## Crystals that contain oxygen and their calculated volume per atom, density and minimum optical phonon frequency

We consider 9 crystals that contain oxygen. Their volume per atom, density and minimum optical phonon frequency were calculated at the MACE-MPA-0 level with MACE 0.3.16 and are listed in the table.

```
crystal	structure	volume per atom (Å³)	density (g/cm³)	min. optical phonon at Γ (cm⁻¹)
EuHfSO2	P4/mmm	17.3	7.6	-152
SiGe2SnO8	P3	19.0	3.1	-78
CaZnO2	R3m	15.2	3.8	91
MnCr2AuO4	C2/m	12.5	7.0	49
RuPb2BiO6	Fm-3m	15.2	8.9	-216
SrAl2PbO6	R32	11.1	6.7	-141
Ce2AlRuO6	I4/m	11.6	7.2	-149
GaCuSeO	P3m1	17.1	5.5	-40
MgCuO2	P-6m2	11.2	4.4	172
```

As a rule, though not without exceptions, the crystals with the higher densities show the lower minimum optical phonon frequencies. MnCr2AuO4 runs against this trend. Its density is higher than that of SiGe2SnO8 (7.0 g/cm³ against 3.1 g/cm³), yet its minimum optical phonon frequency is higher (49 cm⁻¹ against -78 cm⁻¹).

A negative value among the phonon frequencies below stands for an imaginary frequency, and it signals that this form of the structure is not stable. These results do not indicate whether the crystals can all be made. Some of them have so far existed only on paper.